**A table of refractive index, Young's modulus and formation energy for crystals that contain chlorine**

Using VASP with PBEsol, the refractive index, Young's modulus and formation energy were calculated for 9 crystals that contain chlorine, and the table below gives the values. The mean atomic mass in the table is not a result of the calculations but follows from the formula.

\begin{tabular}{lrrrr}
\hline
crystal & mean atomic mass (u) & long-wavelength refractive index & Young's modulus (GPa) & formation energy (eV/atom) \\
\hline
Cs3NaCl4 (Pm-3m) & 70 & 1.58 & 18.9 & -1.8763 \\
CsRbAgSbCl6 (F-43m) & 66 & 2.19 & 27.8 & -1.3178 \\
Cs2LiAgCl4 (P4mm) & 65 & 1.74 & 18.3 & -1.5998 \\
Na4I3Cl (Pm-3m) & 64 & 1.80 & 25.1 & -1.4786 \\
K4I3Cl (Pm-3m) & 72 & 1.67 & 17.1 & -1.6784 \\
Li2HSCl (Imma) & 16 & 1.66 & 12.1 & -1.1776 \\
CsRbSnCl6 (F-43m) & 61 & 1.72 & 16.8 & -1.5700 \\
CsZnCl3 (cubic perovskite) & 61 & 2.00 & 56.3 & -1.5012 \\
Li4I3Cl (Pm-3m) & 55 & 2.00 & 38.9 & -1.4498 \\
\hline
\end{tabular}

Of all the entries, CsZnCl3 reaches the highest Young's modulus and Li2HSCl the lowest Young's modulus, at 56.3 GPa and 12.1 GPa respectively. A tendency can be seen for the refractive index to be higher in crystals whose Young's modulus is higher. Cs3NaCl4 and CsRbSnCl6 run against this tendency: the Young's modulus of Cs3NaCl4 is higher (18.9 GPa against 16.8 GPa), yet its refractive index is lower (1.58 against 1.72). Replacing one element by the next one down its group, as in Li4I3Cl 38.9 GPa, Na4I3Cl 25.1 GPa, K4I3Cl 17.1 GPa, lowers the Young's modulus at each step.